Results for crystals of space group P4/mmm: density of states near the Fermi level, formation energy and degree of spin polarisation near the Fermi level

We ran LDA calculations in GPAW for 11 crystals of space group P4/mmm, and the table gives their density of states near the Fermi level, formation energy and degree of spin polarisation near the Fermi level. The column for mean atomic mass is taken from the formula, not from the calculations.

| crystal | mean atomic mass (u) | DOS within 0.2 eV of the Fermi level (states/eV per atom) | formation energy (eV/atom) | degree of spin polarisation (%) |
|---|---|---|---|---|
| Mn6ZnAgN2 | 53 | 0.95 | -0.22 | 15.6 |
| AlCo6W | 71 | 1.18 | -0.23 | 19.1 |
| NbAlCo6 | 59 | 1.26 | -0.26 | 22.9 |
| TaAlCo6 | 70 | 1.27 | -0.28 | 26.2 |
| MnFeCo6 | 58 | 1.49 | 0.01 | 30.1 |
| MnZnS2 | 46 | 0.43 | -0.48 | 30.2 |
| MnNiAg2 | 82 | 0.59 | 0.41 | 38.1 |
| Ba2TaFeO6 | 61 | 0.26 | -2.91 | 42.3 |
| La2ScFeO6 | 47 | 0.36 | -3.21 | 78.6 |
| TiCrPb2O6 | 61 | 0.30 | -2.20 | 91.0 |
| Ba2TiMnO6 | 47 | 0.17 | -2.97 | 97.7 |

No crystal here exceeds the degree of spin polarisation near the Fermi level of Ba2TiMnO6, which is 97.7 %, and none falls below that of Mn6ZnAgN2, which is 15.6 %. Crystals with a higher degree of spin polarisation near the Fermi level mostly have a lower density of states near the Fermi level. The tendency does not hold for MnFeCo6 and Mn6ZnAgN2. The degree of spin polarisation near the Fermi level of MnFeCo6 is higher, at 30.1 % against 15.6 %, but its density of states near the Fermi level is higher: 1.49 states/eV per atom against 0.95 states/eV per atom. For MnFeCo6 and MnZnS2 the degree of spin polarisation near the Fermi level is almost the same, 30.1 % and 30.2 %, but the densities of states near the Fermi level differ clearly, at 1.49 states/eV per atom and 0.43 states/eV per atom.

Not all of the crystals listed here are necessarily possible to make, and calculations of this kind cannot tell. Some exist only on paper.